We report the minimum optical phonon frequency, maximum zone-centre phonon frequency without LO shift, elastic constant C33 and shear modulus of 8 crystals of space group P-42_1m. The values were obtained from SevenNet-0 calculations in SevenNet.

| crystal | min. optical phonon at Γ (cm⁻¹) | max. phonon at Γ, no LO shift (cm⁻¹) | C33 (GPa) | shear modulus (GPa) |
|---|---|---|---|---|
| MgAs2O6 | 109 | 863 | 342.91 | 78 |
| TiSiO4 | 158 | 852 | 560.47 | 133 |
| HfGeO4 | 108 | 789 | 426.14 | 100 |
| MgSb2O6 | 98 | 772 | 261.35 | 74 |
| Y2Si3P4O3 | 67 | 759 | 111.82 | 28 |
| Y2Si3As4O3 | 51 | 731 | 60.46 | 17 |
| TiRuO4 | 102 | 704 | 331.93 | 68 |
| PtIrO4 | 100 | 681 | 422.26 | 56 |

Crystals with a higher minimum optical phonon frequency tend to have a higher shear modulus as well. The tendency does not hold for MgAs2O6 and HfGeO4. Although MgAs2O6 has a higher minimum optical phonon frequency, 109 cm⁻¹ compared with 108 cm⁻¹, its shear modulus of 78 GPa is lower than the 100 GPa of HfGeO4. The shear modulus is highest for TiSiO4 and lowest for Y2Si3As4O3.